Results for point defects in crystals that contain lanthanum: maximum gap near the Fermi level and maximum atomic spin moment

Below you will find maximum gap near the Fermi level and maximum atomic spin moment of 8 point defects in crystals that contain lanthanum. The numbers come from PBEsol calculations run in VASP. The geometries were taken as relaxed with PBE, a different method from the one used for these results.

```json
[
  {"crystal": "LaTaO4", "crystal structure": "Cmc2_1", "defect": "P-doped, cell of 24 atoms", "max. gap near the Fermi level (eV)": 1.407, "max. spin moment of an atom (μB)": 0.298},
  {"crystal": "LaPO4", "crystal structure": "I4_1/amd", "defect": "Cl-doped, cell of 36 atoms", "max. gap near the Fermi level (eV)": 2.160, "max. spin moment of an atom (μB)": 0.277},
  {"crystal": "Ba2LaTaO6", "crystal structure": "R-3", "defect": "16.7% N", "max. gap near the Fermi level (eV)": 2.198, "max. spin moment of an atom (μB)": 0.510},
  {"crystal": "LaCl3", "crystal structure": "P6_3/m", "defect": "Se-doped, cell of 24 atoms", "max. gap near the Fermi level (eV)": 2.199, "max. spin moment of an atom (μB)": 0.466},
  {"crystal": "LaYNb2O8", "crystal structure": "C2", "defect": "Nb interstitial, cell of 25 atoms", "max. gap near the Fermi level (eV)": 2.279, "max. spin moment of an atom (μB)": 0.395},
  {"crystal": "La4Ti3O12", "crystal structure": "R-3", "defect": "Hf-doped, cell of 38 atoms", "max. gap near the Fermi level (eV)": 2.595, "max. spin moment of an atom (μB)": 0.298},
  {"crystal": "La2YAlO6", "crystal structure": "R-3", "defect": "16.7% N", "max. gap near the Fermi level (eV)": 2.811, "max. spin moment of an atom (μB)": 0.514},
  {"crystal": "LaYAl2O6", "crystal structure": "Imm2", "defect": "Hg-doped, cell of 40 atoms", "max. gap near the Fermi level (eV)": 3.431, "max. spin moment of an atom (μB)": 0.203}
]
```

Of all the crystals listed, Hg-doped LaYAl2O6 has the largest maximum gap near the Fermi level (3.431 eV) and P-doped LaTaO4 the smallest (1.407 eV). We could not find any clear link between maximum atomic spin moment and maximum gap near the Fermi level in these results. Taking the 3 crystals that contain yttrium as one group, their mean maximum gap near the Fermi level is 2.840 eV, while the rest of the table averages 2.112 eV.